Calculated volume per atom, density of states near the Fermi level and density of crystals of space group P-6m2

The following values of volume per atom, density of states near the Fermi level and density for 8 crystals of space group P-6m2 are calculated, not measured. The calculations used rev-vdW-DF2 as implemented in CP2K 2026.2.

| crystal | volume per atom (Å³) | DOS within 0.2 eV of the Fermi level (states/eV per atom) | density (g/cm³) |
|---|---|---|---|
| ReAsF | 14.94 | 0.749 | 10.376 |
| WAsBr | 20.23 | 0.752 | 9.267 |
| HfWTe2S2 | 22.61 | 0.538 | 8.342 |
| ReWS4 | 17.75 | 0.628 | 7.770 |
| TaSbAs2F2 | 18.13 | 0.281 | 7.490 |
| ZrReTe2S2 | 23.11 | 0.977 | 7.148 |
| HgSnTeSe | 33.17 | 0.397 | 6.581 |
| SnSeS | 24.28 | 0.462 | 5.238 |

In terms of density, ReAsF comes top with 10.376 g/cm³ and SnSeS bottom with 5.238 g/cm³. As a rule, though not always, a larger volume per atom comes with a lower density. WAsBr does not follow this pattern: its volume per atom is larger than that of ReWS4 (20.23 Å³ against 17.75 Å³), yet its density is higher (9.267 g/cm³ against 7.770 g/cm³). Heavier atoms on average, 112.9 u against 83.0 u, explain why WAsBr is denser than ReWS4 although its volume per atom is larger. Density being mean atomic mass divided by volume per atom, the mass wins out here. Among the 3 crystals that contain arsenic, the density averages 9.044 g/cm³. Among the remaining crystals it averages 7.016 g/cm³.